Comparison of crystals of space group R3 by lattice parameter c and formation energy

The table lists the lattice parameter c and formation energy of 15 crystals of space group R3, calculated with rev-vdW-DF2 in VASP.

```json
[
  {"crystal": "FeRuCl6", "c (Å)": 16.765, "formation energy (eV/atom)": -0.77},
  {"crystal": "VS6N2", "c (Å)": 16.895, "formation energy (eV/atom)": 0.02},
  {"crystal": "TiTaSnS6", "c (Å)": 17.074, "formation energy (eV/atom)": -1.01},
  {"crystal": "CrAlCl6", "c (Å)": 17.227, "formation energy (eV/atom)": -1.50},
  {"crystal": "LiTaAuCl6", "c (Å)": 17.420, "formation energy (eV/atom)": -1.20},
  {"crystal": "MnFeBr6", "c (Å)": 17.966, "formation energy (eV/atom)": -0.79},
  {"crystal": "Co2P2Se3S3", "c (Å)": 18.160, "formation energy (eV/atom)": -0.29},
  {"crystal": "ZrPtMoSe6", "c (Å)": 18.219, "formation energy (eV/atom)": -0.60},
  {"crystal": "CrFeBr6", "c (Å)": 18.255, "formation energy (eV/atom)": -0.84},
  {"crystal": "LiTaAuBr6", "c (Å)": 18.374, "formation energy (eV/atom)": -0.99},
  {"crystal": "Hf3Se5S", "c (Å)": 18.396, "formation energy (eV/atom)": -1.41},
  {"crystal": "VSb2S6", "c (Å)": 18.415, "formation energy (eV/atom)": -0.42},
  {"crystal": "NiSnBr6", "c (Å)": 18.466, "formation energy (eV/atom)": -0.79},
  {"crystal": "Ni2Bi2Se3S3", "c (Å)": 19.053, "formation energy (eV/atom)": -0.27},
  {"crystal": "LiTaAuI6", "c (Å)": 19.781, "formation energy (eV/atom)": -0.74}
]
```

Ranked by formation energy, the crystals show no orderly sequence in lattice parameter c.